### Computed minimum direct gap, volume per atom and density in crystals that contain beryllium

The following 6 crystals that contain beryllium are listed with their minimum direct gap, volume per atom and density, as calculated with WC in the program Quantum ESPRESSO. Unlike the other columns, the mean atomic mass is not calculated but taken from the formula of each crystal.

```
crystal             minimum direct gap (eV)  volume per atom (Å³)  density (g/cm³)  mean atomic mass (u)
BeO (zinc blende)                      7.43                 6.883             3.02                    13
CaBe2P2 (P-3m1)                        1.38                15.696             2.54                    24
CaBe2As2 (P-3m1)                       1.36                17.360             3.98                    42
CaBe2Sb2 (P-3m1)                       1.03                21.597             4.64                    60
BeTe (zinc blende)                     3.67                22.178             5.11                    68
BeTe (wurtzite)                        2.77                22.177             5.11                    68
```

The largest volume per atom in the table belongs to BeTe (zinc blende) (22.178 Å³), the smallest to BeO (6.883 Å³). On the whole, the volume per atom and the mean atomic mass rise together: where the volume per atom is larger, the mean atomic mass is mostly higher too. Along CaBe2P2 15.696 Å³, CaBe2As2 17.360 Å³, CaBe2Sb2 21.597 Å³, one element changes down a single group, and each step brings a larger value of the volume per atom.